### Calculated band gaps of crystals of space group Fm-3m

The band gaps given here for 9 crystals of space group Fm-3m are calculated values (PBEsol0, VASP). All crystal structures were relaxed beforehand with r2SCAN. Mean atomic masses were computed from the formula of each crystal and are not results of the calculations.

```
crystal    band gap (eV)  mean atomic mass (u)
Ca2MgWO6            4.93                  38.4
Ba2MgWO6            4.97                  57.9
Tl2SnCl6            4.40                  82.2
Ba2ZrPbO6           4.55                  66.9
RbK2BiBr6           4.89                  85.2
Ba2TiSnO6           5.28                  53.7
Sr2TiSnO6           5.47                  43.8
RbK2BiI6            4.19                 113.4
MgWPb2O6            4.41                  71.9
```

The band gap ranges from 4.19 eV for RbK2BiI6 to 5.47 eV for Sr2TiSnO6. The band gap tends to decrease as the mean atomic mass increases: crystals whose mean atomic mass is higher mostly have a smaller band gap. Compared with MgWPb2O6, RbK2BiBr6 has a higher mean atomic mass (85.2 u against 71.9 u) and nevertheless a larger band gap (4.89 eV against 4.41 eV). Grouping the table by whether the crystals contain oxygen gives a mean band gap of 4.93 eV for those 6 crystals and 4.49 eV for the others.